Calculated change in volume per atom, distance to the site's neighbours and substitution energy of point defects in crystals that contain copper

This table gathers calculated values of the change in volume per atom, distance to the site's neighbours and substitution energy for 10 point defects in crystals that contain copper. All of them come from PET-MAD-S 1.6 calculations run in UPET.

```
crystal,crystal structure,defect,change in volume (%),mean distance to neighbours (Å),substitution energy (eV)
Ti2Al2Cu2PtIr,P-4m2,"Pb-doped, cell of 32 atoms",2.37,2.818,2.13
Al6CoNiCu2,P3m1,"Li-doped, cell of 30 atoms",0.80,2.600,0.87
Mg3Cu2As2Te,P4/mmm,"Bi-doped, cell of 32 atoms",0.65,2.812,1.66
Al3Cu2,I4/mmm,"Ge-doped, cell of 25 atoms",0.43,2.778,0.60
Cu3Se2,P-42_1m,"Li-doped, cell of 30 atoms",0.30,2.568,-1.51
Cu3AsSe4,I-42m,"Cl-doped, cell of 32 atoms",0.18,2.541,-0.73
Cu,fcc,"Li-doped, cell of 27 atoms",0.04,2.532,-0.17
Al2Cu,P2/m,"Zn-doped, cell of 36 atoms",-0.28,2.692,0.10
CaCu5,P6/mmm,"Y-doped, cell of 36 atoms",-0.29,3.104,-0.43
InCuSe2,I-42d,"Al-doped, cell of 32 atoms",-1.58,2.429,-0.73
```

For most pairs of crystals in the table, the one whose substitution energy is higher also has the larger change in volume per atom. The tendency does not hold for Zn-doped Al2Cu and Li-doped Cu3Se2. Here the crystal with the higher substitution energy is Zn-doped Al2Cu (0.10 eV against -1.51 eV), but the change in volume per atom of Zn-doped Al2Cu (-0.28 %) is smaller than that of Li-doped Cu3Se2 (0.30 %).

The highest substitution energy in this set belongs to Pb-doped Ti2Al2Cu2PtIr (2.13 eV), and the lowest substitution energy belongs to Li-doped Cu3Se2 (-1.51 eV). A mean substitution energy of -0.99 eV is found for the 3 crystals that contain selenium, and one of 0.68 eV for the remaining crystals.